Calculated volume per atom and formation energy of crystals that contain bismuth

This table contains volume per atom and formation energy of 9 crystals that contain bismuth, computed at the PBEsol level with GPAW. The mean atomic mass is derived from the chemical formula rather than from the calculations.

| crystal | mean atomic mass (u) | volume per atom (Å³) | formation energy (eV/atom) |
|---|---|---|---|
| CaPb2BiAs (P3m1) | 148 | 31.550 | -0.26 |
| Ga4BiSb3 (Cc) | 107 | 29.272 | -0.08 |
| SrBi2S6 (P-31m) | 78 | 27.294 | -0.32 |
| LaLuBiP (R3m) | 138 | 27.273 | -1.20 |
| In2BiSbSe4 (C2/m) | 110 | 26.607 | -0.33 |
| Li3In2Bi2 (C2/m) | 95 | 23.115 | -0.20 |
| BaBiO3 (R-3) | 79 | 16.424 | -1.89 |
| TaPb2BiO6 (Pmna) | 90 | 15.012 | -1.66 |
| NbBiO4 (P-4m2) | 61 | 12.227 | -1.95 |

The formation energy ranges from -1.95 eV/atom for NbBiO4 to -0.08 eV/atom for Ga4BiSb3. Where the formation energy is higher, the volume per atom is usually larger too. One exception is given by Li3In2Bi2 and SrBi2S6, with values of formation energy of -0.20 eV/atom and -0.32 eV/atom and values of volume per atom of 23.115 Å³ and 27.294 Å³. Here the crystal with the higher formation energy, Li3In2Bi2, has the smaller volume per atom. Among the listed crystals, 3 contain oxygen. Their mean formation energy is -1.83 eV/atom, compared with -0.40 eV/atom for the rest.